In SevenNet 0.13.0, we ran SevenNet-0 calculations on 8 crystals of space group P4/nmm that contain germanium. The table holds the resulting lattice parameter a, formation energy and maximum zone-centre phonon frequency without LO shift.

| crystal | a (Å) | formation energy (eV/atom) | max. phonon at Γ, no LO shift (cm⁻¹) |
|---|---|---|---|
| PdRuGe | 3.8089 | -0.3154 | 255 |
| NiPtGe | 3.6804 | -0.3821 | 271 |
| NiRuGe | 3.5622 | -0.2530 | 287 |
| ThCo2Ge2 | 4.1194 | -0.6465 | 226 |
| NiPd2RuGe2 | 3.7363 | -0.3985 | 306 |
| PdIrGe | 3.9100 | -0.3662 | 243 |
| CoPdGe | 3.6273 | -0.4163 | 267 |
| ThNi2Ge2 | 4.1884 | -0.7406 | 239 |

The lattice parameter a ranges from 3.5622 Å for NiRuGe to 4.1884 Å for ThNi2Ge2. The lattice parameter a and the maximum zone-centre phonon frequency without LO shift tend to move in opposite directions in this table, although not every pair of crystals follows the pattern. Not every pair fits. Take NiPd2RuGe2 (lattice parameter a 3.7363 Å, maximum zone-centre phonon frequency without LO shift 306 cm⁻¹) and CoPdGe (lattice parameter a 3.6273 Å, maximum zone-centre phonon frequency without LO shift 267 cm⁻¹): NiPd2RuGe2 has the larger lattice parameter a, yet its maximum zone-centre phonon frequency without LO shift is higher.